## Computed values of net spin moment per atom and density of states near the Fermi level for crystals of two elements

Listed here are the net spin moment per atom and density of states near the Fermi level of 12 crystals of two elements, each value calculated with r2SCAN+rVV10 in the unnamed plane-wave code. All calculations start from structures that I relaxed earlier with PBEsol.

\begin{tabular}{lrrr}
\hline
crystal & structure & net moment per atom (μB) & DOS within 0.2 eV of the Fermi level (states/eV per atom) \\
\hline
GdFe5 & P6/mmm & 3.08 & 0.8 \\
GdCo5 & P6/mmm & 2.48 & 1.2 \\
FeNi & P4/mmm & 1.72 & 0.6 \\
Co6Cu & R-3m & 1.54 & 0.7 \\
GdNi5 & P6/mmm & 1.48 & 0.7 \\
Co2Cu & P2/m & 1.23 & 0.7 \\
MnPt3 & Cu3Au type & 1.15 & 0.7 \\
CoRu & P3m1 & 0.79 & 0.9 \\
NiPd & P4/mmm & 0.60 & 1.3 \\
Ni3Pd4 & R-3m & 0.57 & 0.9 \\
La2Co3 & Cmce & 0.49 & 0.9 \\
VO2 & P4\_2/mnm & 0.33 & 0.4 \\
\hline
\end{tabular}

The net spin moment per atom of GdFe5, 3.08 μB, is the largest in the table, and that of VO2, 0.33 μB, is the smallest. Sorting the crystals by density of states near the Fermi level does not bring their net spin moment per atom into any recognisable order. For the crystals that contain gadolinium, 3 in all, the net spin moment per atom averages 2.35 μB, while the others average 0.94 μB.